The table below lists the surface energy and mean nearest-neighbour distance of 8 films with (001) faces that contain tin, calculated with PBE in VASP 6.6.1.

| crystal | crystal structure | film | surface energy (J/m²) | mean nearest-neighbour distance (Å) |
|---|---|---|---|---|
| SnSiO4(001) | P2_1 | 9.4 Å | 0.350 | 1.7019 |
| ZnSnO3(001) | C2/m | 23.0 Å | 0.775 | 1.9984 |
| PtSn4(001) | Ccce | 9.8 Å | 0.589 | 2.7254 |
| AuSn4(001) | Ccce | 6.6 Å | 0.402 | 2.7434 |
| SnSe(001) | rock salt | 12.1 Å | 0.103 | 2.7674 |
| In2AuSn2(001) | C2/m | 12.7 Å | 0.327 | 2.9748 |
| SnSb(001) | rock salt | 12.4 Å | 0.221 | 2.9798 |
| Sn(001) | Cmce | 9.7 Å | 0.301 | 3.1188 |

On the whole, crystals with a higher surface energy tend to have a smaller mean nearest-neighbour distance, although the trend is not without exceptions. Looking closely, PtSn4(001) and SnSiO4(001) do not fit the pattern. The surface energy is 0.589 J/m² for PtSn4(001) and 0.350 J/m² for SnSiO4(001), while the mean nearest-neighbour distance is 2.7254 Å for PtSn4(001) and 1.7019 Å for SnSiO4(001), so the mean nearest-neighbour distance of PtSn4(001) is larger. The mean nearest-neighbour distance is largest for Sn(001), where it reaches 3.1188 Å, and smallest for SnSiO4(001), where it comes to 1.7019 Å.